The following table summarises the band gap and effective electron mass obtained so far for 14 crystals that contain germanium. Every value comes from a calculation with vdW-DF-cx, run in SIESTA. The geometries entering these calculations come from an earlier relaxation with r2SCAN.

| crystal | structure | band gap (eV) | electron mass (mₑ) |
|---|---|---|---|
| Ge3SnO7 | C2 | 1.41 | 1.16 |
| CaGeH2O4 | I-42d | 4.39 | 0.43 |
| Ge7Te3Se3S | Cm | 0.39 | 0.17 |
| GePbH2O4 | I-42d | 3.90 | 2.04 |
| ZnGe3O7 | C2 | 2.31 | 0.26 |
| MgGe3O7 | C2 | 2.76 | 0.30 |
| Si3GeO8 | Fmm2 | 5.11 | 1.14 |
| InGe3H3O6 | R3m | 2.25 | 1.50 |
| ScGe3H3O6 | R3m | 1.92 | 0.87 |
| YGe3H3O6 | R3m | 2.11 | 0.85 |
| LuGe3H3O6 | R3m | 2.09 | 0.88 |
| BaGeH2O4 | I-42d | 4.38 | 0.42 |
| SiGeO4 | P321 | 3.98 | 0.90 |
| SrGeH2O4 | I-42d | 4.32 | 0.42 |

Knowing the band gap of a crystal in this table tells us little about its effective electron mass. Among these crystals, GePbH2O4 has the largest effective electron mass, at 2.04 mₑ, while Ge7Te3Se3S has the smallest, at 0.17 mₑ. It should be kept in mind that these calculations say nothing about whether every crystal listed can be synthesised, and some are known only from theory.